Calculated volume per atom and density of crystals of space group P-3m1 that contain platinum

Listed here are 12 crystals of space group P-3m1 that contain platinum together with their volume per atom and density, which were computed with PBE using the unnamed plane-wave code. Unlike the other columns, the mean atomic mass is derived from the formula rather than calculated.

| crystal | volume per atom (Å³) | density (g/cm³) | mean atomic mass (u) |
|---|---|---|---|
| Pt2C3 | 10.88 | 13.0 | 85 |
| Nb2PtB4 | 10.93 | 9.2 | 61 |
| NiPt5 | 14.92 | 19.2 | 172 |
| Pt3Ir4 | 15.02 | 21.4 | 193 |
| Pt2F3 | 15.20 | 9.8 | 89 |
| Pd4Pt | 17.36 | 11.9 | 124 |
| Al3Pt | 18.60 | 6.2 | 69 |
| K2PtO2 | 21.39 | 4.7 | 61 |
| PdPt2S6 | 23.27 | 5.5 | 77 |
| PdPt3S8 | 23.81 | 5.5 | 79 |
| Pt2Br3 | 24.93 | 8.4 | 126 |
| PdPt3Se8 | 25.39 | 7.2 | 110 |

At one end of the range stands PdPt3Se8, whose volume per atom of 25.39 Å³ is the largest in the table, and at the other end Pt2C3, with 10.88 Å³. The density and the volume per atom tend to move in opposite directions: where the density is higher, the volume per atom is mostly smaller.

The tendency does not hold for every pair. PdPt3Se8 has the higher density (7.2 g/cm³ against 4.7 g/cm³ for K2PtO2), yet its volume per atom of 25.39 Å³ is larger than that of K2PtO2, at 21.39 Å³. With a mean atomic mass of 110 u, against 61 u for K2PtO2, PdPt3Se8 ends up denser even though each of its atoms occupies more volume. Density equals mean atomic mass divided by volume per atom, and here the mass wins. A mean volume per atom of 22.46 Å³ is found for the 4 crystals that contain palladium, against 16.48 Å³ for all other entries.